**Work function, mean nearest-neighbour distance and density of states near the Fermi level of single layers**

Below are the work function, mean nearest-neighbour distance and density of states near the Fermi level for 10 single layers, calculated with LDA as implemented in the unnamed plane-wave code.

| crystal | work function (eV) | mean nearest-neighbour distance (Å) | DOS within 0.2 eV of the Fermi level (states/eV per atom) |
|---|---|---|---|
| VS2 | 5.657 | 2.3069 | 0.764 |
| VO2 | 6.655 | 1.9048 | 0.534 |
| Ta3VSe8 | 5.053 | 2.5063 | 0.450 |
| TiTe2 | 5.022 | 2.7202 | 0.498 |
| Bi3Se4 | 4.763 | 2.8690 | 0.318 |
| VSe2 | 5.239 | 2.4364 | 0.815 |
| Ta3MoSe8 | 5.004 | 2.5160 | 0.233 |
| NiPS4 | 5.300 | 2.0719 | 0.534 |
| VPS4 | 5.253 | 2.0966 | 0.410 |
| CuC2S2N2 | 5.716 | 1.3961 | 0.231 |

The mean nearest-neighbour distance is largest for Bi3Se4, at 2.8690 Å, and smallest for CuC2S2N2, at 1.3961 Å. The mean nearest-neighbour distance and the work function broadly run against each other here: where the first is larger, the second is usually smaller. This does not hold for VS2 and NiPS4: the mean nearest-neighbour distance of VS2 is larger (2.3069 Å compared with 2.0719 Å), but its work function is larger, 5.657 eV against 5.300 eV.